The following table collects calculated maximum atomic spin moments for 15 crystals of space group Imma that contain fluorine. We obtain them with r2SCAN in VASP. A relaxation with PBE+U precedes these calculations and supplies the structures. The formula alone fixes the mean atomic mass, so this column does not depend on the calculations.

| crystal | max. spin moment of an atom (μB) | mean atomic mass (u) |
|---|---|---|
| CsNiPtF6 | 1.76 | 55.6 |
| VNiAg2F7 | 1.84 | 41.7 |
| RbAlCoF6 | 2.77 | 31.7 |
| Li2GaCoF7 | 2.77 | 25.0 |
| Na2GaCoF7 | 2.77 | 28.0 |
| K2GaCoF7 | 2.78 | 30.9 |
| GaCoAu2F7 | 2.80 | 59.6 |
| KTiFeF6 | 3.72 | 28.5 |
| CsCaMnF6 | 3.72 | 38.0 |
| Na2CdFeF7 | 4.29 | 31.6 |
| MnCrAg2F7 | 4.59 | 41.4 |
| VMnAg2F7 | 4.60 | 41.3 |
| KMnInF6 | 4.61 | 35.9 |
| Mn3AgF7 | 4.62 | 36.9 |
| NaMn3F7 | 4.62 | 29.2 |

RbAlCoF6 and Na2CdFeF7 have nearly the same mean atomic mass (31.7 u and 31.6 u) but clearly different maximum atomic spin moments (2.77 μB and 4.29 μB). The maximum atomic spin moment does not follow the mean atomic mass in any clear way here. If we average over the 6 crystals that contain manganese, we obtain a maximum atomic spin moment of 4.46 μB. The remaining crystals give 2.83 μB.